## Results for point defects in crystals that contain tin: substitution energy and change in volume per atom

The table lists the substitution energy and change in volume per atom of 11 point defects in crystals that contain tin. I calculated all values with PBEsol in the unnamed plane-wave code.

```
crystal     crystal structure                      defect  substitution energy (eV)  change in volume (%)
SnPb4TeSe4                 Cm  Sb-doped, cell of 30 atoms                      1.21                −0.665
ZnSnP2                  I-42d   Y-doped, cell of 32 atoms                     −0.50                 1.084
Cu2ZnSnSe4              I-42m   Y-doped, cell of 32 atoms                     −2.45                 0.814
BaSn3S4                    Pm  Al-doped, cell of 32 atoms                      0.15                −1.039
Au5Sn                     R32  Bi-doped, cell of 24 atoms                      0.67                 1.218
Ge2Sn3                     Cm  Sb-doped, cell of 30 atoms                      0.06                 0.136
Cu2HgSnTe4              I-42m  Sb-doped, cell of 32 atoms                      0.88                 0.343
Sn                    diamond   C-doped, cell of 32 atoms                      2.95                −4.511
Cu2ZnSnS4                 I-4  Lu-doped, cell of 32 atoms                     −2.71                 0.443
Si3Ge3SnC                Pmm2   B-doped, cell of 32 atoms                     −0.96                 0.976
SnO2                     Pbcn  As-doped, cell of 24 atoms                      6.12                 8.822
```

The substitution energy does not follow the change in volume per atom in any clear way here. For the crystals that contain zinc, 3 in all, the mean substitution energy comes to −1.89 eV, against 1.39 eV for the remaining ones. The highest substitution energy in the table belongs to As-doped SnO2 (6.12 eV), the lowest to Lu-doped Cu2ZnSnS4 (−2.71 eV). The defects are neutral, and their energies are for atoms exchanged with the pure elements.